Crystals of three elements: formation energies

In this section we turn to 11 crystals of three elements, whose formation energies were calculated with PBEsol using GPAW and are set out in the table below. The mean atomic mass is listed alongside the calculated values, although it follows simply from the composition given by the formula.

```
crystal    structure  formation energy (eV/atom)  mean atomic mass (u)
ZnP2C          I-42d                       0.573                 34.83
AlCuRu2       Pmn2_1                      -0.081                 73.17
Sn2Sb2Te5         Cm                      -0.147                124.33
HgZnTe2           P2                      -0.180                130.29
TlSbTe2         R-3m                      -0.193                145.34
AlGaTe3         C2/m                      -0.266                 95.90
Ge3SeS2         P2/m                      -0.274                 60.16
NbWSi4          Cmmm                      -0.510                 64.85
Al3Ni2Cu        Cmmm                      -0.534                 43.65
LuPtBi         P-43m                      -0.732                193.01
Cs2GeSe3        C2/m                      -0.899                 95.89
```

The highest formation energy in the table belongs to ZnP2C and the lowest to Cs2GeSe3, the two values being 0.573 eV/atom and -0.899 eV/atom. The formation energy and the mean atomic mass of these crystals do not appear to be related in any clear way.